In this table you will find 12 point defects in crystals that contain titanium. I computed their density of states near the Fermi level and distance to the site's neighbours with rVV10, running the unnamed code.

\begin{tabular}{lrrrr}
\hline
crystal & crystal structure & defect & DOS within 0.4 eV of the Fermi level (states/eV per atom) & mean distance to neighbours (Å) \\
\hline
TiNbSe & P4/nmm & P-doped, cell of 24 atoms & 0.7 & 2.5304 \\
Ti4Te3Se3S2 & P3m1 & 6.25\% Sb & 0.6 & 2.7992 \\
TiVP2Te6 & C2 & 25\% Se & 0.6 & 2.3767 \\
TiTe2 & CdI2 type & Bi-doped, cell of 27 atoms & 0.6 & 3.0592 \\
TiMo3Te2Se6 & Imm2 & P-doped, cell of 24 atoms & 0.5 & 2.3952 \\
TiVSn2Se8 & Cm & I-doped, cell of 24 atoms & 0.5 & 2.9735 \\
TiS2 & CdI2 type & 5.56\% Br & 0.4 & 2.7167 \\
TiMoSe2S2 & P3m1 & As-doped, cell of 24 atoms & 0.4 & 2.5790 \\
TiNb2PtS8 & P3m1 & Hf-doped, cell of 48 atoms & 0.4 & 2.5496 \\
TiSe2 & CdI2 type & 11.1\% Hf & 0.4 & 2.6709 \\
Zr2TiSe4S2 & P3m1 & Ta-doped, cell of 36 atoms & 0.4 & 2.6360 \\
ZrTiSe4 & P2/m & Sb-doped, cell of 24 atoms & 0.4 & 2.8792 \\
\hline
\end{tabular}

- I can make out no clear relation between distance to the site's neighbours and density of states near the Fermi level in this table.
- I would single out P-doped TiNbSe and Hf-doped TiNb2PtS8: close in distance to the site's neighbours (2.5304 Å, 2.5496 Å), clearly apart in density of states near the Fermi level (0.7 states/eV per atom, 0.4 states/eV per atom).
- At one end of the range in distance to the site's neighbours stands Bi-doped TiTe2 with 3.0592 Å, at the other TiVP2Te6 with 25% Se with 2.3767 Å.